Table of substitution energy and gap between filled and empty levels for germanium-doped crystals

The table lists the substitution energy and gap between filled and empty levels of 6 germanium-doped crystals. All values were calculated with rev-vdW-DF2 in VASP.

| crystal | crystal structure | defect | substitution energy (eV) | gap between filled and empty levels (eV) |
|---|---|---|---|---|
| MnPS3 | C2/m | Ge-doped, cell of 30 atoms | 0.84 | 0.8 |
| CrSiTe3 | R-3 | Ge-doped, cell of 30 atoms | 0.09 | 0.3 |
| HgSe | P3_221 | Ge-doped, cell of 24 atoms | 1.47 | 0.2 |
| AlB3N4 | Pm | Ge-doped, cell of 32 atoms | 4.09 | 0.1 |
| Sb2S3 | C2/m | Ge-doped, cell of 30 atoms | 0.41 | 0.0 |
| SnBiSbTe4 | R3m | Ge-doped, cell of 28 atoms | 0.42 | 0.0 |

Sorting by gap between filled and empty levels gives no clear order in the substitution energy.

The defects are neutral. Their energies refer to atoms exchanged with the pure elements.